### Phonon-limited resistivity at 300 K, electron–phonon coupling constant and density for a set of crystals that contain tantalum

The 9 crystals that contain tantalum in the table are listed with their phonon-limited resistivity at 300 K, electron–phonon coupling constant and density. These were obtained from calculations with PBEsol in the unnamed plane-wave code.

```
crystal            resistivity from phonons at 300 K (μΩ cm)  electron–phonon coupling λ  density (g/cm³)
TaW5Mo2 (I4/mmm)                                           4                         0.2            16.98
TaSiAs (P4/nmm)                                           37                         0.2             9.94
TiTaVN3 (P-6)                                             26                         0.3             8.72
Ta3CN2 (Amm2)                                             23                         0.3            14.08
TaW2MoC4 (Pmm2)                                           19                         0.3            13.70
TaNbC2 (P-4m2)                                            21                         0.6             8.97
ZrTa3C4 (Cmmm)                                            18                         0.6            12.51
HfTa3C4 (I4/mmm)                                          17                         0.6            14.25
ZrHf2TaN4 (I-4m2)                                         23                         1.3            12.66
```

In the table, TaW5Mo2 has the highest density, at 16.98 g/cm³, and TiTaVN3 has the lowest density, at 8.72 g/cm³. Crystals with a higher density mostly have a lower phonon-limited resistivity at 300 K. Compare Ta3CN2 with ZrTa3C4: the density is 14.08 g/cm³ and 12.51 g/cm³, so Ta3CN2 has the higher density. The phonon-limited resistivity at 300 K of Ta3CN2 (23 μΩ cm) is nevertheless higher than that of ZrTa3C4 (18 μΩ cm).